### Crystals that contain selenium: minimum direct gap and effective electron mass

Calculations with LDA in GPAW provide the minimum direct gap and effective electron mass of the 10 crystals that contain selenium shown in the table below. The crystal structures had been relaxed beforehand with r2SCAN+D3(BJ). The column of mean atomic mass is obtained from the formula of each crystal rather than from the calculations.

```
crystal            minimum direct gap (eV)  mean atomic mass (u)  electron mass (mₑ)
Hf3SeS5 (R3)                           1.3                 86.08               0.541
GaIn3Se3S (Pm)                         0.3                 85.39               0.083
GaInSe2 (P-3m1)                        0.3                 85.62               0.070
MoSe2 (R3m)                            1.5                 84.63               0.606
Mo4TeSe4S3 (P3m1)                      0.7                 76.96               0.575
In3TeSeS (Cm)                          0.4                 97.18               0.095
MoSeS (P6_3mc)                         1.5                 68.99               0.584
HfSe2 (CdI2 type)                      1.3                112.14               0.416
WMoSe2S2 (Cm)                          1.3                 83.64               0.572
Ga4TeSeS2 (Cm)                         0.9                 68.70               0.165
```

The effective electron mass is largest for MoSe2, at 0.606 mₑ, and smallest for GaInSe2, at 0.070 mₑ. As a rule, though with some exceptions, the crystals with a larger minimum direct gap are also those with a larger effective electron mass.

One departure concerns HfSe2 and Mo4TeSe4S3. With a minimum direct gap of 1.3 eV, HfSe2 exceeds Mo4TeSe4S3 (0.7 eV), while its effective electron mass, at 0.416 mₑ, is smaller than that of Mo4TeSe4S3, at 0.575 mₑ. The 3 crystals that contain indium have a mean effective electron mass of 0.083 mₑ, compared with 0.494 mₑ for the remainder.